Density and mean nearest-neighbour distance computed for crystals that contain molybdenum

For 16 crystals that contain molybdenum I have put together the density and mean nearest-neighbour distance below. None of these numbers are measured. They come from PET-MAD-S 1.6 calculations run in UPET 0.3.1. Unlike the other columns, the mean atomic mass is simply worked out from the formula and is not a computed result.

```
crystal     structure  mean atomic mass (u)  density (g/cm³)  mean nearest-neighbour distance (Å)
WMoO6            Pmma                    47              5.5                               1.8025
WMo2TeO12          Cm                    43              5.2                               1.8068
VMoO5            I4mm                    32              3.3                               1.8103
MoTeO6           P4mm                    40              4.8                               1.8505
W2MoS3O6         Cmmm                    55              5.0                               2.0089
MoN            I4/mmm                    55              7.9                               2.0898
CoMoB            Pnma                    55              9.1                               2.1639
WMoC2            R-3m                    76             12.1                               2.1770
Mo6SnS8           R-3                    63              5.6                               2.4410
Zr2TiMoSi4         Pm                    55              5.7                               2.5123
Al7Mo            Pm-3                    36              3.8                               2.5384
ZrMoSi2          R-3m                    61              5.8                               2.5452
Ru2Mo          I4/mmm                    99             11.6                               2.6785
AgIrRuMo         P3m1                   124             13.8                               2.6901
NbW2Mo3          Cmm2                   125             12.8                               2.7303
TaMo           P4/mmm                   138             13.6                               2.7783
```

There is a tendency for a higher density to go with a higher mean atomic mass. It is a tendency, not a strict rule. The tendency does not hold for CoMoB and Mo6SnS8. Although CoMoB has a higher density (9.1 g/cm³ against 5.6 g/cm³), its mean atomic mass (55 u) is lower than that of Mo6SnS8 (63 u). It may look odd that Mo6SnS8 is less dense than CoMoB when its atoms are heavier. The explanation is that they take up more room, 18.9 Å³ per atom against 10.1 Å³. Density is mean atomic mass over volume per atom, so the extra volume more than makes up for the extra mass.